Calculations with optB88-vdW in SIESTA 5.4.2 provide the density of states near the Fermi level and maximum atomic spin moment of the 11 crystals that contain chromium compiled below. The crystal structures had been relaxed beforehand with PBEsol.

| crystal | structure | DOS within 0.2 eV of the Fermi level (states/eV per atom) | max. spin moment of an atom (μB) |
|---|---|---|---|
| TiCrCN | R3m | 0.679 | 1.68 |
| CrNiPd2O4 | P2/m | 0.561 | 2.42 |
| CrCo2Si | Heusler | 0.542 | 1.98 |
| TaNbCrN3 | Imm2 | 0.518 | 2.49 |
| ZrNbCrN3 | Imm2 | 0.463 | 2.37 |
| NbCrMoN3 | Imm2 | 0.435 | 2.53 |
| TiCrB3 | Cmcm | 0.427 | 1.11 |
| NbCrWN3 | Imm2 | 0.403 | 2.59 |
| TiNbCrN3 | P3m1 | 0.390 | 2.18 |
| Ti3CrN4 | C2/m | 0.367 | 1.60 |
| TiCrO4 | Cmmm | 0.267 | 1.97 |

The maximum atomic spin moment shows no systematic dependence on the density of states near the Fermi level among these crystals. Although the density of states near the Fermi level of NbCrMoN3 (0.435 states/eV per atom) is close to that of TiCrB3 (0.427 states/eV per atom), the maximum atomic spin moment is 2.53 μB for NbCrMoN3 and 1.11 μB for TiCrB3. The density of states near the Fermi level ranges from 0.267 states/eV per atom for TiCrO4 to 0.679 states/eV per atom for TiCrCN. Whether each of these crystals can actually be made is not shown by such calculations. Some are known only on paper.